## Calculated effective electron mass, minimum direct gap and formation energy across crystals of three elements

For 18 crystals of three elements, the effective electron mass, minimum direct gap and formation energy listed here were calculated with PBEsol, using VASP.

| crystal | electron mass (mₑ) | minimum direct gap (eV) | formation energy (eV/atom) |
|---|---|---|---|
| Cs6Br4O (R-3c) | 0.356 | 2.01 | −1.70 |
| KGaO2 (P6_3/mmc) | 0.332 | 1.32 | −1.47 |
| GaPO4 (Pnma) | 0.421 | 3.83 | −2.18 |
| Li2CO3 (C2/c) | 1.916 | 5.13 | −1.98 |
| Li2SnF6 (P321) | 0.773 | 5.39 | −2.74 |
| Cs4PdPt (R-3m) | 0.518 | 0.98 | 0.09 |
| K2SnCl6 (Fm-3m) | 0.440 | 2.36 | −1.51 |
| HfGeO4 (P-4m2) | 0.250 | 1.15 | −2.48 |
| Ag2SO4 (Fddd) | 0.474 | 1.37 | −0.91 |
| RbLiF2 (C2/c) | 0.537 | 6.39 | −2.82 |
| BaBeTe2 (R-3m) | 0.368 | 0.90 | −0.59 |
| AgAsF4 (Cmmm) | 0.867 | 1.89 | −1.57 |
| ZnCd7Se8 (P3m1) | 0.057 | 0.53 | −0.56 |
| Hf3SnO8 (I-42m) | 0.671 | 3.76 | −3.15 |
| Cs4HgP2 (R-3m) | 0.304 | 1.14 | −0.38 |
| MgSiAs2 (I-42d) | 0.345 | 1.06 | −0.29 |
| Si3N2O3 (Cmc2_1) | 0.586 | 3.15 | −1.88 |
| TaAgS3 (R3c) | 0.411 | 0.88 | −0.57 |

As a rule, the effective electron mass tends to be larger where the minimum direct gap is larger. For Cs6Br4O, the minimum direct gap of 2.01 eV exceeds the 0.98 eV of Cs4PdPt, yet its effective electron mass is smaller, 0.356 mₑ against 0.518 mₑ, contrary to the trend. At the top of the range in effective electron mass stands Li2CO3 with 1.916 mₑ, while ZnCd7Se8, with 0.057 mₑ, sits at the bottom. The 3 crystals that contain lithium have a mean effective electron mass of 1.075 mₑ, the others one of 0.427 mₑ.